Point defects in crystals that contain silicon: maximum gap near the Fermi level and maximum atomic spin moment

This entry collects the maximum gap near the Fermi level and maximum atomic spin moment of 6 point defects in crystals that contain silicon. The values are results of PW91 calculations performed with GPAW. Before these calculations, the structures were relaxed with a different method, PBEsol.

```
crystal    crystal structure                                      defect  max. gap near the Fermi level (eV)  max. spin moment of an atom (μB)
Si3GeO8                   C2  Si vacancy (site 1 of 2), cell of 23 atoms                               2.940                             0.587
Si2SnO6                   C2                Sn vacancy, cell of 35 atoms                               2.285                             0.483
SiGeSn2O8               Cmm2  Sn vacancy (site 2 of 2), cell of 23 atoms                               1.348                             0.380
Si2GeN4                   Pm                                     6.25% C                               2.440                             0.230
SiO2                  P3_221                                     16.7% B                               5.646                             0.164
Si3N4                  I-43d                 N vacancy, cell of 27 atoms                               1.889                             0.101
```

The maximum gap near the Fermi level and the maximum atomic spin moment do not appear to be related in any systematic way here. The largest maximum gap near the Fermi level in the table belongs to SiO2 with 16.7% B (5.646 eV). The smallest is that of the Sn vacancy in SiGeSn2O8 (1.348 eV).